# Sheets that contain tungsten: minimum direct gap, layer spacing and mean nearest-neighbour distance

We calculated the minimum direct gap, layer spacing and mean nearest-neighbour distance of 13 sheets that contain tungsten with LDA. The calculations were run in SIESTA. The results are in the table.

| crystal | form | minimum direct gap (eV) | layer spacing (Å) | mean nearest-neighbour distance (Å) |
|---|---|---|---|---|
| WSeS | 2 layers | 1.645 | 6.2588 | 2.436 |
| WTeSe | 2 layers | 1.161 | 6.7154 | 2.596 |
| WMoSe2S2 | 2 layers | 1.559 | 6.2013 | 2.432 |
| W2TeSe3 | 2 layers | 1.077 | 6.5426 | 2.566 |
| Cu2WS4 | 3 layers | 1.906 | 4.7951 | 2.245 |
| WMoSe4 | 4 layers | 1.250 | 6.4203 | 2.529 |
| WTe2 | 3 layers | 1.104 | 6.8517 | 2.722 |
| WMoS4 | 3 layers | 1.578 | 5.9844 | 2.390 |
| WSe2 | 2 layers | 1.698 | 6.3322 | 2.535 |
| W2TeS3 | 2 layers | 1.532 | 6.0450 | 2.443 |
| WS2 | 5 layers | 1.637 | 5.9733 | 2.394 |
| W2MoSe3S3 | 2 layers | 1.527 | 6.1851 | 2.432 |
| W2Se3S | 2 layers | 1.455 | 6.3989 | 2.461 |

Of all the crystals, WTe2 has the largest layer spacing (6.8517 Å). Cu2WS4 has the smallest layer spacing (4.7951 Å). Crystals with a larger mean nearest-neighbour distance mostly have a larger layer spacing as well. This is a trend, not a strict rule. W2TeS3 and WMoSe2S2 go against this trend. The mean nearest-neighbour distance of W2TeS3 is larger (2.443 Å against 2.432 Å). But its layer spacing is smaller (6.0450 Å against 6.2013 Å). The mean layer spacing is 5.9802 Å for the 8 crystals that contain sulfur. It is 6.5724 Å for the other crystals.